C/a ratio and shortest interatomic distance for crystals of two elements

Using r2SCAN as implemented in the unnamed code, the c/a ratio and shortest interatomic distance were calculated for 17 crystals of two elements. The results are shown below. The mean atomic mass is taken from the formula, not computed in the calculations.

| crystal | structure | c/a | mean atomic mass (u) | shortest distance (Å) |
|---|---|---|---|---|
| TiO2 | anatase | 2.537 | 27 | 1.93 |
| KF | NiAs type | 1.770 | 29 | 2.66 |
| TiAl3 | I4/mmm | 2.239 | 32 | 2.70 |
| K3P | P6_3/mmc | 1.768 | 37 | 3.28 |
| TiAl | P4/mmm | 1.443 | 37 | 2.81 |
| Ga2O3 | corundum | 2.697 | 37 | 1.93 |
| ZnO | wurtzite | 1.611 | 41 | 1.97 |
| Ti3Al | P6_3/mmc | 0.806 | 43 | 2.81 |
| NbP | I4_1md | 3.428 | 62 | 2.54 |
| IrO2 | rutile | 0.704 | 75 | 1.96 |
| NbAs | I4_1md | 3.402 | 84 | 2.62 |
| WC | P-6m2 | 0.974 | 98 | 2.20 |
| SbAs | NiAs type | 1.852 | 98 | 2.92 |
| InSb | wurtzite | 1.647 | 118 | 2.84 |
| HgBr2 | rutile | 0.571 | 120 | 2.73 |
| TaAs | I4_1md | 3.403 | 128 | 2.61 |
| CuAu | P4/mmm | 1.242 | 130 | 2.69 |

With shortest interatomic distances of 2.66 Å and 2.61 Å, KF and TaAs are close in shortest interatomic distance, but their c/a ratios (1.770 and 3.403) are not. In this table, the shortest interatomic distance and the c/a ratio show no clear relation.